The shear modulus and Debye temperature given here for 9 crystals that contain gallium are computed values. They come from GFN1-xTB calculations carried out with tblite 0.8.0.

| crystal | shear modulus (GPa) | elastic Debye temperature (K) |
|---|---|---|
| GaB4N5 (R3m) | 217 | 1213.50 |
| Al2GaAsP2 (Cm) | 35 | 388.82 |
| Al2Ga4As3P3 (Pm) | 32 | 334.85 |
| Ga3BAs4 (P-43m) | 32 | 300.79 |
| Ga4In2As3P3 (Cm) | 31 | 293.62 |
| Al4GaAs4P (R3m) | 30 | 333.59 |
| Ga5InAs6 (R3) | 27 | 262.80 |
| GaIn3AsN3 (Amm2) | 25 | 255.71 |
| Ga3InO6 (R3) | 21 | 279.52 |

Of all crystals listed, GaB4N5 has the highest Debye temperature (1213.50 K). GaIn3AsN3 has the lowest Debye temperature (255.71 K). Crystals with a higher Debye temperature tend to have a higher shear modulus. The trend is not strict. Compare Al4GaAs4P with Ga3BAs4. The Debye temperature is 333.59 K for Al4GaAs4P and 300.79 K for Ga3BAs4. The shear modulus, however, is 30 GPa for Al4GaAs4P and 32 GPa for Ga3BAs4, so that of Al4GaAs4P is lower.